The table below lists the band gaps of 12 crystals that contain oxygen, calculated with LAK in VASP. Geometries were taken from a previous relaxation with r2SCAN. The mean atomic mass in the table is not a result of the calculations but follows directly from the formula.

\begin{tabular}{lrr}
\hline
crystal & band gap (eV) & mean atomic mass (u) \\
\hline
Bi4TeSeO4 (Cmmm) & 0.646 & 110.6 \\
TaInO4 (P2/c) & 4.485 & 60.0 \\
Ba3HfTi2O9 (Pmm2) & 2.726 & 55.3 \\
SrSnO3 (cubic perovskite) & 2.684 & 50.9 \\
Ba2ScNbO6 (P4/mmm) & 0.998 & 50.9 \\
SnSbO4 (I-4m2) & 0.000 & 50.7 \\
Sr2RuSnO6 (P4/mmm) & 0.000 & 49.1 \\
LaYGa2O6 (R32) & 4.989 & 46.3 \\
InGaZnO4 (R3m) & 1.955 & 44.8 \\
MgRh2O4 (spinel) & 1.780 & 42.0 \\
LaYSc2O6 (P4/mmm) & 3.080 & 41.4 \\
Na3In2CoO6 (C2/m) & 2.564 & 37.8 \\
\hline
\end{tabular}

No clear relation between mean atomic mass and band gap is seen in this table. Although the mean atomic mass is nearly equal for SrSnO3 (50.9 u) and SnSbO4 (50.7 u), their band gap differs clearly: 2.684 eV against 0.000 eV. A mean band gap of 0.895 eV is obtained for the 3 crystals that contain tin, compared with 2.580 eV for the others.